Maximum shift of a host atom and defect formation energy across lithium interstitials

I calculated the maximum shift of a host atom and defect formation energy for 7 lithium interstitials with PET-MAD-S 1.6, using UPET, and put the results in the table below.

| crystal | crystal structure | defect | max. shift of a host atom (Å) | defect formation energy (eV) |
|---|---|---|---|---|
| GaInSb2 | R3m | Li interstitial, cell of 29 atoms | 0.125 | -0.707 |
| NbSi3C4 | P3m1 | Li interstitial, cell of 33 atoms | 0.074 | 0.776 |
| PbS | rock salt | Li interstitial, cell of 33 atoms | 0.317 | -0.592 |
| Li | fcc | Li interstitial, cell of 37 atoms | 1.169 | 0.843 |
| MgSiAs2 | I-42d | Li interstitial, cell of 33 atoms | 0.214 | -0.427 |
| GaInS3 | R32 | Li interstitial, cell of 31 atoms | 0.325 | -1.754 |
| Pb2TeS | R-3m | Li interstitial, cell of 29 atoms | 0.281 | -0.717 |

I don't see any clear relation between the defect formation energy and the maximum shift of a host atom in this table. The Li interstitial in Li has the largest maximum shift of a host atom in the table (1.169 Å), and the Li interstitial in NbSi3C4 has the smallest maximum shift of a host atom (0.074 Å). Defect energies are for neutral defects, with atoms exchanged with the pure elements.